Results: density, Poisson's ratio and Debye temperature of crystals that contain nitrogen

This page collects the density, Poisson's ratio and Debye temperature of 15 crystals that contain nitrogen, as calculated with SevenNet-0 in SevenNet 0.13.0.

\begin{tabular}{lrrrr}
\hline
crystal & structure & density (g/cm³) & Poisson's ratio & elastic Debye temperature (K) \\
\hline
Sc4AlN5 & I4/mmm & 4.210 & 0.2571 & 782.2 \\
YSc4Al2N7 & Cm & 4.437 & 0.2665 & 724.3 \\
Sc4InN5 & Immm & 5.151 & 0.2803 & 634.2 \\
Zr4TiC2N3 & I4/mmm & 6.571 & 0.2721 & 623.5 \\
AlGa3In2N6 & P3m1 & 5.882 & 0.3099 & 491.7 \\
Hf2Ti3TaN6 & Cm & 10.026 & 0.3431 & 485.3 \\
Ge2N2O & Cmc2\_1 & 4.395 & 0.2026 & 469.9 \\
ZrHf3N4 & Imm2 & 11.968 & 0.3212 & 439.2 \\
ZrHf3N4 & Pm-3m & 11.971 & 0.3423 & 417.8 \\
HfN & WC type & 13.335 & 0.3133 & 411.0 \\
HfTiTa2N4 & P2/m & 12.491 & 0.3712 & 398.4 \\
HfMoN2 & P-3m1 & 11.553 & 0.3851 & 380.2 \\
InBPN & P3m1 & 5.044 & 0.3580 & 338.6 \\
Hf3Ge3N8 & R3 & 7.502 & 0.3824 & 324.8 \\
RbAuC2N2 & R-3 & 3.355 & 0.3390 & 104.3 \\
\hline
\end{tabular}

The Debye temperature is highest for Sc4AlN5 and lowest for RbAuC2N2, at 782.2 K and 104.3 K respectively. There is a general tendency here: where the Poisson's ratio is higher, the Debye temperature is usually lower. One exception is Sc4InN5 against Ge2N2O: Sc4InN5 has the higher Poisson's ratio (0.2803 against 0.2026), yet its Debye temperature is higher, at 634.2 K compared with 469.9 K. Taking only the 3 crystals that contain scandium, the mean Debye temperature is 713.6 K. For the others it is 407.1 K.